# Crystals that contain beryllium: calculated minimum optical phonon frequency and formation energy

For 8 crystals that contain beryllium, the minimum optical phonon frequency and formation energy were determined by calculation. The method was SevenNet-0+D3(BJ) and the code was SevenNet.

```
crystal               min. optical phonon at Γ (cm⁻¹)  formation energy (eV/atom)
ZnBe5O6 (Cm)                                   129.93                     -2.5241
ZnBe2Cd3O6 (P1)                                 59.92                     -1.5945
ZnBe2Cd3S6 (P1)                                 51.90                     -0.8179
Be4CdSe5 (I-4m2)                                39.39                     -0.7093
Be2HgSeS2 (Imm2)                                56.52                     -0.7009
ZnBe2Cd3Se6 (P1)                                42.43                     -0.6180
Zn2BeCdTe2Se2 (Cmm2)                            44.67                     -0.4840
ZnBeCdTe3 (P3m1)                                26.47                     -0.3097
```

Across the table, the minimum optical phonon frequency spans from 26.47 cm⁻¹ in ZnBeCdTe3 up to 129.93 cm⁻¹ in ZnBe5O6. In broad terms, the minimum optical phonon frequency tends to be lower where the formation energy is higher.

Zn2BeCdTe2Se2 and Be4CdSe5 run counter to this tendency. The formation energy of Zn2BeCdTe2Se2 (-0.4840 eV/atom) exceeds that of Be4CdSe5 (-0.7093 eV/atom), whereas the minimum optical phonon frequency of Zn2BeCdTe2Se2 (44.67 cm⁻¹) is higher than that of Be4CdSe5 (39.39 cm⁻¹). Along the series ZnBe2Cd3O6 59.92 cm⁻¹, ZnBe2Cd3S6 51.90 cm⁻¹, ZnBe2Cd3Se6 42.43 cm⁻¹, in which a single element is replaced by the one below it in its group, the minimum optical phonon frequency decreases at every step. Whether all of these crystals can actually be prepared is not addressed by calculations of this type, and several exist only in theory.